**Table of maximum gap near the Fermi level and distance to the site's neighbours for point defects in crystals that contain germanium**

Calculations with PBE, performed in the unnamed code, provide the maximum gap near the Fermi level and distance to the site's neighbours of 7 point defects in crystals that contain germanium, which are shown in the table.

| crystal | crystal structure | defect | max. gap near the Fermi level (eV) | mean distance to neighbours (Å) |
|---|---|---|---|---|
| Y2Ge2O7 | Fd-3m | Bi-doped, cell of 44 atoms | 1.39 | 2.20 |
| Sc2ZnGeO6 | R3 | 16.7% F | 1.78 | 2.31 |
| Si3GeO8 | C2/m | 6.25% F | 2.35 | 1.95 |
| SiGeO4 | Cmmm | Cl-doped, cell of 24 atoms | 1.77 | 2.22 |
| Li2GeO3 | Cmc2_1 | Si-doped, cell of 36 atoms | 3.72 | 1.66 |
| SiGe5AsP5 | – | 6.67% S, sheet | 1.28 | 2.35 |
| SiGe | zinc blende | Sb-doped, cell of 32 atoms | 0.52 | 2.60 |

Crystals with a larger distance to the site's neighbours tend to have a smaller maximum gap near the Fermi level, although the relation is not strict. The comparison of Sc2ZnGeO6 with 16.7% F with Bi-doped Y2Ge2O7 runs against this pattern. Although Sc2ZnGeO6 with 16.7% F has a larger distance to the site's neighbours (2.31 Å versus 2.20 Å), its maximum gap near the Fermi level of 1.78 eV is larger than that of Bi-doped Y2Ge2O7 (1.39 eV). The values of distance to the site's neighbours span the interval between Si-doped Li2GeO3, at 1.66 Å, and Sb-doped SiGe, at 2.60 Å.